Results for crystals of three elements, band gaps

Below are the band gaps for 10 crystals of three elements, calculated with LDA (VWN) as implemented in FLEUR MaX-R8.1. These calculations start from structures that had already been relaxed with r2SCAN+rVV10. The mean atomic mass column comes straight from the chemical formula rather than from the calculations.

```
crystal            band gap (eV)  mean atomic mass (u)
Ge2TeSe (Pmn2_1)           0.395                    88
TiPt2S6 (P-31m)            0.590                    70
SiHCl2 (P2_1/c)            4.298                    25
In2Ge2S5 (P-3m1)           0.379                    59
Ga2Ge2S5 (P-3m1)           0.000                    49
Al2Ge2S5 (P-3m1)           0.000                    40
Ge2Bi2Te5 (P-3m1)          0.623                   133
SnPbF4 (C222_1)            3.064                    67
PtSnS4 (P2/m)              0.935                    74
Sn3TeSe5 (R3)              0.219                    98
```

Taking only the 5 crystals that contain germanium, the average band gap is 0.279 eV, compared with 1.821 eV for those that do not. There is no obvious connection between the mean atomic mass and the band gap across these crystals.